MACE calculations at the MACE-MPA-0 level provide the distance to the site's neighbours and change in volume per atom listed here for 20 point defects in crystals that contain aluminium.

| crystal | crystal structure | defect | mean distance to neighbours (Å) | change in volume (%) |
|---|---|---|---|---|
| Al3Ga3Sb5P | P3m1 | Sn-doped, cell of 36 atoms | 2.83 | 1.03 |
| TiAl | P4/mmm | 25% Zr | 2.88 | 5.09 |
| AlCuPt2 | P4/mmm | 12.5% Ag | 2.77 | 1.27 |
| AlInAs2 | P-4m2 | Te-doped, cell of 32 atoms | 2.81 | 0.98 |
| Al13Os4 | C2/m | 7.69% Ga | 2.75 | 0.24 |
| Sc2AlInN4 | Pmm2 | Ga-doped, cell of 32 atoms | 2.24 | 0.72 |
| Al3InAs4 | P-43m | Si-doped, cell of 32 atoms | 2.47 | 0.28 |
| Al5InP6 | C222 | Ge-doped, cell of 24 atoms | 2.49 | 1.07 |
| Al3GaO6 | R-3 | Pb-doped, cell of 40 atoms | 2.19 | 3.82 |
| AlGa2N3 | P3m1 | S-doped, cell of 24 atoms | 2.26 | 6.01 |
| GaAlN2 | P3m1 | Sn-doped, cell of 32 atoms | 2.06 | 2.66 |
| AlCu | C2/m | 10% Ga | 2.70 | 0.24 |
| Ga3AlAs4 | Cm | Ge-doped, cell of 32 atoms | 2.50 | -0.33 |
| Sc2Al3InN6 | P31m | Ge-doped, cell of 36 atoms | 2.40 | 5.10 |
| Al2In3As2P3 | R3m | 25% Te | 2.87 | 0.67 |
| Al3Cu2PtIr2 | Cmm2 | Zn-doped, cell of 32 atoms | 2.70 | -0.01 |
| Ta3AlC2 | P6_3/mmc | Ga-doped, cell of 48 atoms | 2.96 | -0.04 |
| ScAl2GaO6 | Imm2 | N-doped, cell of 40 atoms | 1.98 | 0.84 |
| YSc2AlN4 | Cm | C-doped, cell of 32 atoms | 2.28 | 0.54 |
| InAlN2 | R3m | Sn-doped, cell of 28 atoms | 2.08 | 0.11 |

With 2.96 Å, Ga-doped Ta3AlC2 has the largest distance to the site's neighbours listed, while N-doped ScAl2GaO6 has the smallest at 1.98 Å. Across the table, knowing the change in volume per atom of a crystal says little about its distance to the site's neighbours. The 6 crystals that contain nitrogen have a mean distance to the site's neighbours of 2.22 Å, the others one of 2.64 Å.